For 15 crystals that contain aluminium we calculated the volume per atom and density with PBE in VASP, and the table collects those values. Unlike the other values, the mean atomic mass doesn't come from a calculation. The formula fixes it.

| crystal | structure | mean atomic mass (u) | volume per atom (Å³) | density (g/cm³) |
|---|---|---|---|---|
| Cs2Al | P4/nmm | 97.60 | 63.5 | 2.6 |
| Al5GaAs6 | Pmm2 | 54.51 | 23.5 | 3.8 |
| Al4GaRu2 | Cmmm | 54.26 | 23.3 | 3.9 |
| Zr4Al2C | I4/mmm | 61.55 | 20.5 | 5.0 |
| Ca2AlO | R-3m | 30.78 | 20.5 | 2.5 |
| Al5BP6 | P31m | 27.63 | 19.1 | 2.4 |
| Al3As | I4/mmm | 38.97 | 17.4 | 3.7 |
| Al2Si | I4/mmm | 27.35 | 16.0 | 2.8 |
| BeAl2 | cubic Laves | 20.99 | 16.0 | 2.2 |
| Al5Cu3 | Pmmm | 40.69 | 14.5 | 4.7 |
| AlOs3 | Cu3Au type | 149.42 | 14.4 | 17.2 |
| Al2C3 | P-6m2 | 18.00 | 12.7 | 2.4 |
| AlC | zinc blende | 19.50 | 12.6 | 2.6 |
| AlCu5 | P-62m | 57.45 | 12.4 | 7.7 |
| AlN | Cc | 20.49 | 9.8 | 3.5 |

- So mean atomic mass and density tend to rise together, and a higher mean atomic mass generally means a higher density.
- If you compare Cs2Al with Al5Cu3, it goes against the trend. Cs2Al has the higher mean atomic mass (97.60 u against 40.69 u), and still its density (2.6 g/cm³) is lower than that of Al5Cu3 (4.7 g/cm³).
- Why is Cs2Al less dense than Al5Cu3 when its atoms are heavier? Because each atom occupies 63.5 Å³, against 14.5 Å³ for Al5Cu3. Density is mass over volume, so the extra space more than makes up for the extra mass.
- Going by the trend, Ca2AlO has the higher mean atomic mass, 30.78 u against 20.49 u for AlN, so one would expect the usual ordering in density. It does not hold here either, since 2.5 g/cm³ for Ca2AlO is lower than 3.5 g/cm³ for AlN.
- Although the atoms of Ca2AlO are heavier, it is the less dense of the two. The reason is that they take up more room: 20.5 Å³ per atom against 9.8 Å³ for AlN, and density is mean atomic mass divided by volume per atom.
- For density, the two ends are AlOs3 at 17.2 g/cm³ and BeAl2 at 2.2 g/cm³.

PBE usually gives volumes slightly larger than measured, and so densities slightly too low.